Each row is one of 8 sheets that contain tellurium. The columns hold the mean nearest-neighbour distance, interlayer binding energy and layer spacing. We calculated them in SevenNet 0.13.0 with SevenNet-l3i5+D3(BJ).

\begin{tabular}{lrrrr}
\hline
crystal & form & mean nearest-neighbour distance (Å) & binding energy of the two layers (J/m²) & layer spacing (Å) \\
\hline
Sb2TeSe2 & turned 180°, Se over Te & 2.904 & 0.2128 & 10.8104 \\
Bi2Te3 & parallel, Te over Bi & 3.094 & 0.3615 & 10.6367 \\
BiSbTe2Se & turned 180°, Te over Sb & 3.011 & 0.3784 & 10.1492 \\
Bi2TeSe2 & turned 180°, Se over Te & 2.944 & 0.3582 & 10.0338 \\
Sb2Te2Se & turned 180°, Se over a deeper Te & 2.947 & 0.3703 & 10.0062 \\
GaInTe2 & turned 180°, Te over Te & 2.698 & 0.1753 & 9.4419 \\
In2TeSe & parallel, Se over a hollow & 2.762 & 0.2532 & 8.7465 \\
MoTeSe & parallel, Se over Te & 2.601 & 0.4564 & 6.9045 \\
\hline
\end{tabular}

Sort the crystals by the interlayer binding energy, and the mean nearest-neighbour distance shows no clear pattern.